## Crystals of space group P-6m2 compared by volume per atom and minimum direct gap

For 12 crystals of space group P-6m2, the volume per atom and minimum direct gap were computed at the vdW-DF-cx level with SIESTA 5.4.2. The table gives the results.

```
crystal,volume per atom (Å³),minimum direct gap (eV)
GaInTe2,33.0,0.288
CaInH2N,20.0,0.741
GaBN2,12.0,1.876
CdZnS2,25.4,0.224
ZnSnS2,26.8,0.708
GeSiC2,15.0,1.380
WSeS,18.9,1.047
KCaCO3F,14.3,4.643
W3MoS8,17.7,1.536
GaInSe2,27.2,0.415
BN,8.6,4.200
ZnPbS2,27.3,0.703
```

The volume per atom and the minimum direct gap tend to move in opposite directions. Where the volume per atom is larger, the minimum direct gap is mostly smaller. ZnPbS2 and CdZnS2 go against this tendency. ZnPbS2 has the larger volume per atom (27.3 Å³ against 25.4 Å³), yet its minimum direct gap, 0.703 eV, is larger than that of CdZnS2, 0.224 eV.